Table of maximum shift of a host atom, outward shift of the neighbours and gap between filled and empty levels for point defects in crystals that contain sulfur

The data set covers 13 point defects in crystals that contain sulfur. Their maximum shift of a host atom, outward shift of the neighbours and gap between filled and empty levels are computed values, from PBE+D3(BJ) calculations run in GPAW.

```
crystal	crystal structure	defect	max. shift of a host atom (Å)	mean outward shift of neighbours (Å)	gap between filled and empty levels (eV)
W3MoSe6S2	P3m1	Mo-on-W antisite (site 3 of 3), cell of 36 atoms	0.01	-0.001	0.586
WMoSeS3	P3m1	Mo-on-W antisite, cell of 24 atoms	0.01	-0.003	0.706
MoS2	P6_3/mmc	S vacancy, +2.4% biaxial strain in the (0001) plane, cell of 23 atoms	0.05	-0.018	0.016
Mo2TeSe2S	P3m1	Se vacancy (site 1 of 2), cell of 23 atoms	0.05	-0.040	0.000
WMo3S8	Pmm2	S-on-Mo antisite (site 3 of 3), cell of 24 atoms	0.06	0.018	0.035
W4Se5S3	Pm	S-on-W antisite (site 2 of 4), cell of 24 atoms	0.08	0.028	0.000
MoSeS	P-6m2	Se-on-Mo antisite (next to 6 S), +0.8% biaxial strain in the (0001) plane, cell of 24 atoms	0.13	0.091	0.037
In2SeS	P-3m1	Se vacancy, cell of 31 atoms	0.28	-0.270	0.518
ZrHfS4	P-3m1	S vacancy (site 4 of 4), cell of 35 atoms	0.34	0.318	0.000
Sn2Se3S	C2/m	Se vacancy (site 2 of 3), cell of 23 atoms	0.63	0.031	0.409
Ga2SeS	P-3m1	Ga-on-Se antisite (site 1 of 2), cell of 48 atoms	0.68	0.279	0.000
Ga8Te3Se3S2	Pm	S vacancy (site 1 of 2), cell of 31 atoms	0.77	0.359	0.521
Ga3InSe2S2	P3m1	S-on-In antisite, cell of 32 atoms	0.99	0.145	0.282
```

In most cases, the entries with a larger outward shift of the neighbours are also those with a larger maximum shift of a host atom. The trend does not hold for the Mo-on-W antisite in W3MoSe6S2 and the Se vacancy in In2SeS. Although the Mo-on-W antisite in W3MoSe6S2 has the larger outward shift of the neighbours of the two (-0.001 Å versus -0.270 Å), its maximum shift of a host atom of 0.01 Å is smaller than that of the Se vacancy in In2SeS (0.28 Å).

The Mo-on-W antisite in WMoSeS3 and the Se vacancy in Mo2TeSe2S also run against the trend. At -0.003 Å, the outward shift of the neighbours of the Mo-on-W antisite in WMoSeS3 is larger than that of the Se vacancy in Mo2TeSe2S, which is -0.040 Å. Even so, the Mo-on-W antisite in WMoSeS3 has the smaller maximum shift of a host atom: 0.01 Å, compared with 0.05 Å for the Se vacancy in Mo2TeSe2S. Splitting the table, the 3 crystals that contain gallium average 0.81 Å in maximum shift of a host atom, and the remainder 0.16 Å.